## Maximum gap near the Fermi level and distance to the site's neighbours of point defects in crystals that contain phosphorus

Here are maximum gap near the Fermi level and distance to the site's neighbours for 11 point defects in crystals that contain phosphorus. All values come from HSE06 calculations run in the unnamed code.

| crystal | crystal structure | defect | max. gap near the Fermi level (eV) | mean distance to neighbours (Å) |
|---|---|---|---|---|
| In7As4P3 | R3 | O-doped, cell of 28 atoms | 0.317 | 2.297 |
| In3AgP2Te2 | P-4m2 | S-doped, cell of 32 atoms | 0.433 | 2.663 |
| CdGeP2 | I-42d | Ta-doped, cell of 32 atoms | 0.686 | 2.399 |
| BP | wurtzite | Cl-doped, cell of 72 atoms | 0.744 | 2.239 |
| CdSiP2 | I-42d | 10% Zn | 2.021 | 2.435 |
| GaP | zinc blende | 6.25% Bi | 1.833 | 2.620 |
| CdP2 | Pna2_1 | In-doped, cell of 24 atoms | 1.911 | 2.616 |
| CaP | P-62m | As-doped, cell of 72 atoms | 0.999 | 2.416 |
| AlP | zinc blende | 3.7% Br | 2.170 | 2.711 |
| Mg2PN3 | Cmc2_1 | 8.33% As | 4.965 | 1.773 |
| Na2Ge3P3 | C2/m | Te-doped, cell of 48 atoms | 1.571 | 2.702 |

AlP with 3.7% Br comes out with the largest distance to the site's neighbours, 2.711 Å. The smallest distance to the site's neighbours belongs to Mg2PN3 with 8.33% As, at 1.773 Å. There is no obvious pattern linking maximum gap near the Fermi level to distance to the site's neighbours among these crystals.